### Crystals that contain sulfur, with calculated electronic permittivity and formation energy

The following values of electronic permittivity and formation energy were obtained by calculation for 13 crystals that contain sulfur. All calculations used r2SCAN as implemented in the unnamed code.

```
crystal      structure  electronic relative permittivity  formation energy (eV/atom)
CaS          rock salt                              4.59                      −2.481
BaS          rock salt                              4.38                      −2.449
BaNa2SiS4        I-42m                              3.95                      −1.551
Ca2Mg4Te3S3       C2/m                              5.76                      −1.520
Mg6Se5S          P-62m                              5.66                      −1.478
MgZn3S4          P-43m                              4.97                      −1.153
Mg2Cd2TeS3          Cm                              5.02                      −1.103
MgZn3Se2S2          C2                              5.37                      −1.069
Al3GaTe2S4          Cm                              5.28                      −0.968
Zn2SeS          Pmn2_1                              5.85                      −0.909
LiCuS         P6_3/mmc                              7.10                      −0.809
TeSO6              R-3                              5.20                      −0.616
InTlTeS4           I-4                              7.96                      −0.325
```

In general, the formation energy is higher where the electronic permittivity is higher. An exception is found in Ca2Mg4Te3S3 and TeSO6: the electronic permittivity of Ca2Mg4Te3S3 is higher (5.76 against 5.20), but its formation energy of −1.520 eV/atom is lower than the −0.616 eV/atom of TeSO6. Averaged over the 5 crystals that contain tellurium, the formation energy is −0.906 eV/atom, against −1.487 eV/atom for the remaining crystals. Of all entries, InTlTeS4 has the highest formation energy (−0.325 eV/atom) and CaS the lowest (−2.481 eV/atom).